## Formation energy, volume per atom and density of crystals that contain copper

The table lists formation energy, volume per atom and density for 13 crystals that contain copper, calculated with revPBE in SIESTA.

```
crystal        structure  formation energy (eV/atom)  volume per atom (Å³)  density (g/cm³)
AlNiCu2            F-43m                       -0.27                  12.4            7.122
Ni2Cu2Ir            R-3m                        0.04                  12.5           11.642
Al8CoNiCu4Pt2       Fmm2                       -0.51                  13.5            7.519
TiCu              P4/nmm                       -0.13                  14.7            6.293
Ni3Cu2AgSn2         Pmm2                        0.04                  14.8            9.104
Ni3Cu2AgBi2         Pmm2                        0.27                  16.5           10.442
CaCu2Pt3            Cmmm                       -0.46                  17.6           11.846
Ta2Cu             P4/mmm                        0.74                  18.3           12.854
InCuO               Aem2                       -0.36                  18.5            5.823
SrCuSO              Pmmm                       -1.18                  19.1            4.321
ZrZnCu2S4            I-4                       -0.78                  21.2            4.041
CuAu2Pd3Sn6        P-3m1                       -0.25                  22.1            9.344
In3CuAu2Sn6        P-3m1                        0.02                  27.4            7.651
```

In volume per atom, the table spans from AlNiCu2, at 12.4 Å³, up to In3CuAu2Sn6, at 27.4 Å³. The volume per atom and the formation energy vary largely independently of one another across the table. Separating the table into crystals that contain nickel and those that do not gives mean volumes per atom of 13.9 Å³ for the 5 in the first group and 19.9 Å³ for the rest. With revPBE, calculated volumes tend to be slightly larger than measured, which makes the densities slightly too low.